For 10 palladium-doped crystals, we calculated the density of states near the Fermi level, distance to the site's neighbours and maximum atomic spin moment with PBEsol in the unnamed code, and the results are collected in the table below.

| crystal | crystal structure | defect | DOS within 0.4 eV of the Fermi level (states/eV per atom) | mean distance to neighbours (Å) | max. spin moment of an atom (μB) |
|---|---|---|---|---|---|
| SrNi4O8 | R-3m | Pd-doped, cell of 26 atoms | 0.476 | 1.97 | 0.779 |
| HfCo2Sn | Heusler | Pd-doped, cell of 32 atoms | 0.588 | 2.73 | 1.058 |
| MnCoGe2 | P6/mmm | Pd-doped, cell of 36 atoms | 0.628 | 2.55 | 1.848 |
| TiAu2 | I4/mmm | Pd-doped, cell of 27 atoms | 0.683 | 2.77 | 0.192 |
| MnNi | CsCl type | Pd-doped, cell of 32 atoms | 0.788 | 2.56 | 3.451 |
| Co3W | P6_3/mmc | Pd-doped, cell of 24 atoms | 0.824 | 2.56 | 0.343 |
| MnFeNi6 | Fm-3m | Pd-doped, cell of 32 atoms | 0.856 | 2.53 | 3.120 |
| MnPt3 | Cu3Au type | Pd-doped, cell of 32 atoms | 0.878 | 2.74 | 3.784 |
| CoNiCu4 | R-3m | Pd-doped, cell of 24 atoms | 1.021 | 2.47 | 1.477 |
| Ni3Pt | Cu3Au type | Pd-doped, cell of 32 atoms | 1.516 | 2.60 | 0.718 |

Within this set, the distance to the site's neighbours shows no evident dependence on the maximum atomic spin moment. Of the crystals in the table, 5 contain nickel. Their mean distance to the site's neighbours is 2.43 Å, whereas that of the others is 2.67 Å.